Using GPAW, we computed the minimum direct gaps of 10 crystals of three elements at the PBEsol+D3(BJ) level. The results are listed in the table. All calculations were performed on structures that had previously been relaxed with r2SCAN. The mean atomic mass is included for reference and is fixed by the formula, independent of the calculations.

```json
[
  {"crystal": "ZnHgS2", "structure": "P6_3mc", "mean atomic mass (u)": 83, "minimum direct gap (eV)": 0.4},
  {"crystal": "Zn5HgTe6", "structure": "Pm", "mean atomic mass (u)": 108, "minimum direct gap (eV)": 0.7},
  {"crystal": "B3Sb2As", "structure": "Imm2", "mean atomic mass (u)": 58, "minimum direct gap (eV)": 1.2},
  {"crystal": "Zn3Te2S", "structure": "Cmc2_1", "mean atomic mass (u)": 81, "minimum direct gap (eV)": 1.4},
  {"crystal": "MgZnO2", "structure": "R3m", "mean atomic mass (u)": 30, "minimum direct gap (eV)": 1.6},
  {"crystal": "ZnSn2O3", "structure": "C2/m", "mean atomic mass (u)": 58, "minimum direct gap (eV)": 1.7},
  {"crystal": "Ga4SnSe7", "structure": "Pc", "mean atomic mass (u)": 79, "minimum direct gap (eV)": 1.7},
  {"crystal": "MgZn4S5", "structure": "I-4", "mean atomic mass (u)": 45, "minimum direct gap (eV)": 2.2},
  {"crystal": "GeSnO4", "structure": "C2", "mean atomic mass (u)": 43, "minimum direct gap (eV)": 2.6},
  {"crystal": "ZnSiO3", "structure": "R-3c", "mean atomic mass (u)": 28, "minimum direct gap (eV)": 2.8}
]
```

With a minimum direct gap of 2.8 eV, ZnSiO3 stands at the upper end of the range, while ZnHgS2, at 0.4 eV, marks the lower end. For the majority of entries, a crystal whose mean atomic mass is higher than that of another has a smaller minimum direct gap. This trend is not without exceptions. MgZn4S5 has a higher mean atomic mass than MgZnO2 (45 u against 30 u), yet its minimum direct gap is larger (2.2 eV against 1.6 eV). Separating the 4 crystals that contain oxygen from the rest gives mean values of the minimum direct gap of 2.2 eV and 1.3 eV, respectively.